Here are 11 nickel-doped crystals. For each I give the change in volume per atom and distance to the site's neighbours as I calculated them at the MACE-MPA-0 level with MACE.

| crystal | crystal structure | defect | change in volume (%) | mean distance to neighbours (Å) |
|---|---|---|---|---|
| Ba2ZrTiO6 | Fm-3m | Ni-doped, cell of 40 atoms | 0.1 | 2.0622 |
| Zn2Al7 | P-31m | Ni-doped, cell of 27 atoms | -2.2 | 2.7625 |
| GaN | zinc blende | Ni-doped, cell of 32 atoms | 0.5 | 2.0365 |
| V2N3 | P-3m1 | Ni-doped, cell of 35 atoms | 0.3 | 2.1168 |
| CoPtSiGe | Pmc2_1 | Ni-doped, cell of 32 atoms | 0.1 | 2.5798 |
| Al3Ir | Cu3Au type | Ni-doped, cell of 32 atoms | -0.5 | 2.7076 |
| PtMo3 | Pm-3n | Ni-doped, cell of 32 atoms | -0.9 | 2.7468 |
| TiPtSi | half-Heusler | Ni-doped, cell of 24 atoms | -1.6 | 2.4716 |
| Li2TaNbO6 | R3 | Ni-doped, cell of 40 atoms | 0.6 | 2.1190 |
| SnP | rock salt | Ni-doped, cell of 32 atoms | -1.5 | 2.6431 |
| AlGaInSb2P | C222_1 | Ni-doped, cell of 24 atoms | -2.0 | 2.4516 |

The distance to the site's neighbours ranges from 2.0365 Å for Ni-doped GaN up to 2.7625 Å for Ni-doped Zn2Al7. As far as I can see, change in volume per atom tends to drop as distance to the site's neighbours rises in this set. I'd point out Ni-doped Al3Ir and Ni-doped AlGaInSb2P as a counterexample. Ni-doped Al3Ir has a distance to the site's neighbours of 2.7076 Å and Ni-doped AlGaInSb2P one of 2.4516 Å, while their changes in volume per atom are -0.5 % and -2.0 %, so the change in volume per atom of Ni-doped Al3Ir is larger. Split by whether they contain aluminium, the crystals give mean distances to the site's neighbours of 2.6406 Å (those 3) and 2.3470 Å (the rest).